Calculated formation energy and band gap of crystals of space group Imm2

Calculations with r2SCAN in VASP gave the formation energy and band gap shown here. The table contains 11 crystals of space group Imm2. The mean atomic mass is not a result of the calculations. It follows from the formula.

```
crystal        formation energy (eV/atom)  mean atomic mass (u)  band gap (eV)
Mg5Hg2Te6Se                         -0.85                    98          1.616
Ba3In2Se3O3                         -1.84                    84          0.778
Hf2TiTaNbC5                         -1.00                    74          0.000
Al2GaSb2P                           -0.33                    66          0.717
VWN2                                -0.88                    66          0.000
Ba3SrNi4O8                          -2.09                    54          0.792
La2Sc2Ga2InN7                       -0.96                    51          0.879
HfNb3O8                             -3.07                    49          0.000
Rb2Al2As2O7                         -2.35                    37          3.978
LaScAl2O6                           -3.57                    33          4.162
Zr2Si3O10                           -3.16                    28          5.841
```

The highest formation energy in the table belongs to Al2GaSb2P, at -0.33 eV/atom. The lowest belongs to LaScAl2O6, at -3.57 eV/atom. A higher mean atomic mass tends to go with a higher formation energy. The rule does not hold for every pair.

Ba3In2Se3O3 and Al2GaSb2P form an exception. The mean atomic mass of Ba3In2Se3O3 is 84 u, against 66 u for Al2GaSb2P. The formation energy of Ba3In2Se3O3 is -1.84 eV/atom, which is lower than the -0.33 eV/atom of Al2GaSb2P. For the 6 crystals that contain oxygen, the formation energy averages -2.68 eV/atom. For all others it averages -0.80 eV/atom.